Densities of states near the Fermi level across crystals that contain silver

The numbers in this table are calculated, not measured: densities of states near the Fermi level for 9 crystals that contain silver, from vdW-DF-cx runs in SIESTA. The structures used here were relaxed with PBE first. The mean atomic mass is not a calculated result. It follows directly from the formula.

| crystal | mean atomic mass (u) | DOS within 0.2 eV of the Fermi level (states/eV per atom) |
|---|---|---|
| In4CuAg (I422) | 105.12 | 0.413 |
| ScAg2 (I4/mmm) | 86.90 | 0.420 |
| Al2Cu3Ag3 (R-3m) | 71.03 | 0.271 |
| Al2Cu2Ag (R3m) | 57.79 | 0.290 |
| Co2Cu2Ag (R3m) | 70.57 | 1.001 |
| TiAlCoAg (P4mm) | 60.41 | 0.894 |
| Al3Ag (C2/m) | 47.20 | 0.365 |
| Al5CoAg2 (P-3m1) | 51.20 | 0.452 |
| Ti2Cu2Ag (R3m) | 66.14 | 1.043 |

We see no clear connection between mean atomic mass and density of states near the Fermi level for these crystals.